We calculated the mean nearest-neighbour distance and formation energy of 10 crystals that contain hafnium using PET-MAD-S 1.6 as implemented in UPET. The table below collects the values. Unlike the other columns, the mean atomic mass required no calculation beyond the formula.

| crystal | structure | mean nearest-neighbour distance (Å) | formation energy (eV/atom) | mean atomic mass (u) |
|---|---|---|---|---|
| HfSi7C8 | P3m1 | 1.902 | -0.2593 | 29.4 |
| HfTi2C3 | I4/mmm | 2.161 | -1.0366 | 51.7 |
| Hf2NbCN2 | Immm | 2.239 | -1.5045 | 81.7 |
| ZrHfTi2S8 | P1 | 2.450 | -1.5032 | 51.8 |
| HfTi2NbSi4 | Pmmm | 2.603 | -0.4417 | 59.9 |
| HfTiSiGe | Pmma | 2.615 | -0.4483 | 81.8 |
| HfTiSi2Ge2 | C2 | 2.626 | -0.4217 | 71.3 |
| Hf3SnSe8 | C2/m | 2.628 | -1.1135 | 107.2 |
| Hf2SeS | Imm2 | 2.643 | -1.4721 | 117.0 |
| Ca4Zr3HfTe12 | P-1 | 2.942 | -1.3045 | 107.2 |

Where the mean atomic mass was higher, the mean nearest-neighbour distance was usually larger too. A counterexample came from Hf2NbCN2 and HfTi2NbSi4: with 81.7 u the mean atomic mass of Hf2NbCN2 was higher than the 59.9 u of HfTi2NbSi4, but its mean nearest-neighbour distance of 2.239 Å was smaller than 2.603 Å. No crystal in the table exceeded the mean nearest-neighbour distance of Ca4Zr3HfTe12, which came to 2.942 Å, and none fell below the 1.902 Å of HfSi7C8.